**Comparing films that contain tellurium by electron affinity, band gap and ionisation energy**

This step of the workflow collects the electron affinity, band gap and ionisation energy of 16 films that contain tellurium, each calculated with r2SCAN using VASP 6.6.1. The calculations start from structures that were relaxed earlier with PBE.

| crystal | crystal structure | film | electron affinity (eV) | band gap (eV) | ionisation energy (eV) |
|---|---|---|---|---|---|
| BeTe(11-20) | wurtzite | 16.0 Å | 2.889 | 2.583 | 5.5 |
| TlAgTe(010) | Pnma | 9.9 Å | 3.371 | 1.530 | 4.9 |
| Cd2TeSe(11-20) | P3m1 | 4.5 Å | 3.459 | 2.522 | 6.0 |
| Pb3TeSeS(11-20) | P3m1 | 8.9 Å | 3.487 | 1.487 | 5.0 |
| Pb2TeSe(11-20) | R-3m | 9.0 Å | 3.674 | 1.315 | 5.0 |
| PbTe(110) | rock salt | 9.3 Å | 3.777 | 1.207 | 5.0 |
| Cd5Te4S(11-20) | R3m | 6.9 Å | 3.805 | 1.835 | 5.6 |
| CdTe(110) | – | 12 Å, Te at the surface | 3.906 | 1.645 | 5.6 |
| Pb3TeSe2(010) | C2/m | 13.4 Å | 3.927 | 0.982 | 4.9 |
| Ge2TeS(010) | Cm | 4.0 Å | 3.974 | 1.232 | 5.2 |
| GeTe(11-20) | R3m | 8.5 Å | 4.072 | 0.796 | 4.9 |
| AgInTe2(110) | I-42d | 7.0 Å | 4.129 | 1.341 | 5.5 |
| TlSbTe2(11-20) | R-3m | 11.2 Å | 4.268 | 0.181 | 4.4 |
| Cd5Te3Se2(110) | – | 12 Å, Se at the surface | 4.308 | 1.369 | 5.7 |
| Ge2SnTe3(010) | Cm | 6.5 Å | 4.342 | 0.573 | 4.9 |
| InTe(100) | I4/mcm | 12.9 Å | 4.583 | 0.575 | 5.2 |

In this table, a larger band gap mostly goes along with a smaller electron affinity. This does not hold for Cd5Te3Se2(110) and Pb3TeSe2(010). Although Cd5Te3Se2(110) has the larger band gap of the two (1.369 eV against 0.982 eV), its electron affinity is larger, at 4.308 eV against 3.927 eV.

Among the crystals, 4 contain cadmium. Their mean band gap is 1.843 eV, compared with 1.150 eV for the remaining ones. The largest band gap in the table belongs to BeTe(11-20) (2.583 eV), and the smallest to TlSbTe2(11-20) (0.181 eV).